Listed below are 17 crystals of three elements together with their effective electron mass and band gap. The values come from PBE calculations performed in CP2K. The geometries were taken from an earlier relaxation performed with PBEsol. Of the quantities listed, the mean atomic mass is the one determined by the formula and not by the calculations.

```
crystal          structure  electron mass (mₑ)  mean atomic mass (u)  band gap (eV)
Ga4InN5               R-3m                 0.2                  46.4            0.5
Al7SbAs6               R3m                 0.3                  54.3            0.6
Cd5SeS4                R3m                 0.1                  76.9            0.8
Si7SnC8               P3m1                 0.4                  25.7            1.0
Y5GaN6               P-6m2                 0.4                  49.9            1.0
Ga5As2P3               R3m                 0.1                  59.1            1.0
MnCd2S3              I-4m2                 0.2                  62.7            1.1
Ce2SnO6              P-3m1                 2.3                  55.0            1.6
TaNO                P2_1/c                 0.8                  70.3            2.0
KTaO3     cubic perovskite                 0.4                  53.6            2.1
Ta2Cd2O7             Fd-3m                 0.3                  63.5            2.2
SnSiO4                  P2                 0.5                  35.1            2.8
MgTa2O6           P4_2/mnm                 1.7                  53.6            3.0
ScGaO3                 R3c                 0.5                  32.5            3.9
La2Zr2O7             Fd-3m                 0.9                  52.0            4.0
Y3ScO6                  R3                 1.3                  40.8            4.5
Rb5KF6                C2/m                 0.5                  48.4            5.8
```

Of all entries, Rb5KF6 shows the largest band gap (5.8 eV). At the other end stands Ga4InN5, with 0.5 eV. There is a general tendency for the effective electron mass to increase along with the band gap, with some departures from it.

One departure concerns ScGaO3 and Ce2SnO6. The band gap is 3.9 eV for ScGaO3 and 1.6 eV for Ce2SnO6, while the effective electron mass is 0.5 mₑ and 2.3 mₑ respectively, so the effective electron mass of ScGaO3 is smaller despite the larger band gap. Splitting the table by whether the crystals contain oxygen gives mean band gaps of 2.9 eV for those 9 and 1.5 eV for the rest.